For 14 crystals that contain sodium, the Debye temperature, longitudinal speed of sound and Poisson's ratio were computed with MACE-MPA-0 in MACE, and the results appear in the table. Whether every one of these crystals could be made was not something the calculations could answer. Some were known only on paper.

| crystal | structure | elastic Debye temperature (K) | longitudinal speed of sound (km/s) | Poisson's ratio |
|---|---|---|---|---|
| Na4TiSnO6 | C2 | 519 | 6.15 | 0.238 |
| NaGaSe2 | I-42d | 164 | 3.19 | 0.366 |
| NaSr6LiIr2O12 | R32 | 377 | 5.09 | 0.293 |
| NaLiTa2S6 | Cmmm | 330 | 5.03 | 0.290 |
| Na4PtO4 | I4/m | 265 | 3.62 | 0.305 |
| NaTiTa2O6 | Fm-3m | 434 | 6.34 | 0.353 |
| NaNbO3 | R-3 | 414 | 5.36 | 0.277 |
| NaLa3Au2O6 | C2/m | 251 | 4.19 | 0.346 |
| Na2PtH6 | Fm-3m | 322 | 3.82 | 0.263 |
| Rb2NaTi2AgO6 | C2 | 287 | 4.47 | 0.348 |
| Na7LiSe4 | P-43m | 275 | 4.35 | 0.266 |
| NaBi2 | cubic Laves | 104 | 2.37 | 0.392 |
| Na3LiAl4O8 | C2 | 580 | 7.25 | 0.270 |
| NaLaHf2O6 | Cmmm | 477 | 6.05 | 0.264 |

No crystal in the table exceeded the longitudinal speed of sound of Na3LiAl4O8, which came to 7.25 km/s, and none fell below the 2.37 km/s of NaBi2. Crystals with a higher longitudinal speed of sound mostly had a higher Debye temperature as well. The tendency did not hold for Na7LiSe4 and Na2PtH6. Although Na7LiSe4 had the higher longitudinal speed of sound, 4.35 km/s against 3.82 km/s, its Debye temperature was lower (275 K against 322 K). The mean longitudinal speed of sound was 5.39 km/s for the 9 crystals that contain oxygen and 3.75 km/s for the remainder.